# Computed density and volume per atom in crystals that contain hafnium

Here we consider 13 crystals that contain hafnium and report their density and volume per atom, which were calculated at the PBE+D3(BJ) level with VASP 6.6.1. The mean atomic mass simply reflects the formula of each crystal and is not a calculated result.

| crystal | density (g/cm³) | mean atomic mass (u) | volume per atom (Å³) |
|---|---|---|---|
| HfS3 (P2_1/m) | 5.73 | 69 | 19.9 |
| Hf2Pd2Se2Br2O3 (P6mm) | 6.87 | 85 | 20.6 |
| HfB (rock salt) | 11.36 | 95 | 13.8 |
| HfO2 (fluorite) | 10.89 | 70 | 10.7 |
| HfCl2 (R-3m) | 6.83 | 83 | 20.2 |
| HfBe2 (P6/mmm) | 8.61 | 66 | 12.6 |
| HfIn4SiO6 (C2) | 6.95 | 63 | 15.2 |
| Hf5Se8S2 (Cm) | 7.38 | 106 | 23.8 |
| HfPt (CsCl type) | 17.34 | 187 | 17.9 |
| HfO2 (CdI2 type) | 8.36 | 70 | 13.9 |
| HfPd (CsCl type) | 13.32 | 142 | 17.8 |
| HfC (rock salt) | 12.87 | 95 | 12.3 |
| SrHfNbO6 (F-43m) | 5.75 | 51 | 14.6 |

The density ranges from 5.73 g/cm³ for HfS3 to 17.34 g/cm³ for HfPt. In most cases, a crystal with a higher mean atomic mass than another also has a higher density. An example of an exception is provided by Hf2Pd2Se2Br2O3 and HfBe2. The mean atomic mass is higher for Hf2Pd2Se2Br2O3 (85 u) than for HfBe2 (66 u), but the density is lower for Hf2Pd2Se2Br2O3, at 6.87 g/cm³ against 8.61 g/cm³. Although the atoms of Hf2Pd2Se2Br2O3 are heavier, it is the less dense of the two because they take up more room, with a volume per atom of 20.6 Å³ against 12.6 Å³ for HfBe2. Since density is the mean atomic mass divided by the volume per atom, this larger volume accounts for the result.